We calculated electronic permittivity, birefringence and effective electron mass for 14 crystals that contain chlorine. The method was PBEsol, and the program was VASP 6.6.1.

| crystal | electronic relative permittivity | birefringence, extraordinary less ordinary index | electron mass (mₑ) |
|---|---|---|---|
| LaYCl6 (P-6) | 3.97 | 0.090 | 2.422 |
| Cs2NaLuCl6 (Fm-3m) | 2.88 | 0.000 | 1.147 |
| Cs3Sb2Cl9 (P321) | 3.77 | -0.021 | 0.865 |
| SrClF (P4/nmm) | 2.99 | -0.019 | 0.544 |
| K2TeCl6 (Fm-3m) | 3.47 | 0.000 | 0.515 |
| Rb2ClF (P4/mmm) | 2.24 | -0.006 | 0.460 |
| CaMgCl4 (P4/mmm) | 3.33 | 0.006 | 0.416 |
| K2BrCl (R-3m) | 2.51 | -0.003 | 0.400 |
| Cs3BrCl2 (P-6m2) | 2.58 | 0.036 | 0.396 |
| K2ICl (P4/mmm) | 2.65 | -0.013 | 0.379 |
| CsRb2Cl3 (P-3m1) | 2.83 | 0.001 | 0.353 |
| Na6BrClO2 (Fm-3m) | 3.10 | 0.000 | 0.319 |
| Cs2BrCl (P4/mmm) | 3.07 | 0.003 | 0.314 |
| KAg3Cl4 (Pm-3m) | 4.60 | 0.000 | 0.275 |

The highest electronic permittivity belongs to KAg3Cl4. The lowest belongs to Rb2ClF. Between the electronic permittivity and the birefringence, this table shows no clear connection.